Table of band gaps for crystals that contain oxygen

We calculated the band gaps of 15 crystals that contain oxygen with G0W0@PBE, using ABINIT, and collected the results in the table below. For the structures, we relied on a prior relaxation with LDA. The mean atomic mass in the table comes straight from the formula, not from the calculations.

| crystal | mean atomic mass (u) | band gap (eV) |
|---|---|---|
| SiCO4 (Cmmm) | 17 | 3.798 |
| TiSiO4 (Cmmm) | 23 | 2.850 |
| SiGeO4 (Cmmm) | 27 | 5.561 |
| CaO (rock salt) | 28 | 5.877 |
| SnSiO4 (Cmmm) | 35 | 4.409 |
| MgSnO3 (P4mm) | 38 | 2.840 |
| ZrO2 (P4_2/nmc) | 41 | 5.542 |
| BaTiO3 (R3m) | 47 | 3.648 |
| BaTiO3 (P4mm) | 47 | 3.279 |
| BaTiO3 (Amm2) | 47 | 3.548 |
| SnO2 (rutile) | 50 | 2.769 |
| ZrHfO4 (P-4m2) | 56 | 5.896 |
| YTaO4 (P-4m2) | 56 | 3.780 |
| WO3 (ReO3 type) | 58 | 1.140 |
| SrHfO3 (cubic perovskite) | 63 | 5.657 |

For the band gap, the range runs from 1.140 eV for WO3 up to 5.896 eV for ZrHfO4. We see no clear link between the band gap and the mean atomic mass for these crystals. A good pair to compare is SiCO4 and YTaO4. Their band gaps are close, at 3.798 eV and 3.780 eV, while their mean atomic masses are well apart, at 17 u and 56 u.